Band gaps for crystals of space group Imm2

This memo covers 6 crystals of space group Imm2. Their band gaps were calculated with VASP using TPSS, and the results are tabulated below. Relaxed structures from PBE served as the starting point for these calculations. Mean atomic masses are taken from the formulae rather than from the calculations.

| crystal | mean atomic mass (u) | band gap (eV) |
|---|---|---|
| GaIn2SbAs2 | 95.16 | 0.0 |
| W3Si5Ge | 84.95 | 0.0 |
| Al2Ga2InSb5 | 91.70 | 0.3 |
| Al2Ga2InAs5 | 68.28 | 0.6 |
| Al3Ga2As5 | 59.50 | 1.3 |
| Al2Ga2InP5 | 46.31 | 1.5 |

Broadly, band gap and mean atomic mass move in opposite directions: where the band gap is larger, the mean atomic mass is usually lower. Al2Ga2InSb5 and W3Si5Ge are an exception: the band gap of Al2Ga2InSb5 is larger (0.3 eV against 0.0 eV), but its mean atomic mass of 91.70 u is higher than that of W3Si5Ge (84.95 u). Down one group of the periodic table, the band gap drops step by step: Al2Ga2InP5 1.5 eV, Al2Ga2InAs5 0.6 eV, Al2Ga2InSb5 0.3 eV.